**Crystals of space group R-3m that contain oxygen, volume per atom, lattice parameter c and minimum direct gap from calculation**

The table lists the volume per atom, lattice parameter c and minimum direct gap of 10 crystals of space group R-3m that contain oxygen, calculated with optB88-vdW in CP2K. The mean atomic mass is not a calculated quantity. It follows directly from the chemical formula.

```
crystal  volume per atom (Å³)  mean atomic mass (u)    c (Å)  minimum direct gap (eV)
RbYO2                   17.16                 51.59  19.4790                      3.7
ZrHfO4                  10.89                 55.62  17.5720                      3.7
RbScO2                  14.78                 40.61  19.1940                      3.6
RbLuO2                  16.35                 73.11  19.4019                      3.5
RbLaO2                  19.94                 64.09  19.6222                      3.4
ScAgO2                  14.04                 46.21  18.8149                      3.0
YCuO2                   15.59                 46.11  17.2381                      2.8
HfSnO4                  11.17                 60.20  18.5236                      2.6
LiCoO2                   8.16                 24.47  13.9695                      1.3
CuRhO2                  12.14                 49.61  17.3369                      1.0
```

The lattice parameter c of RbLaO2, 19.6222 Å, is the maximum of the set. The minimum, 13.9695 Å, belongs to LiCoO2. In most cases the volume per atom is larger where the lattice parameter c is larger. Compared with YCuO2, HfSnO4 has a larger lattice parameter c (18.5236 Å against 17.2381 Å), while its volume per atom is smaller (11.17 Å³ against 15.59 Å³).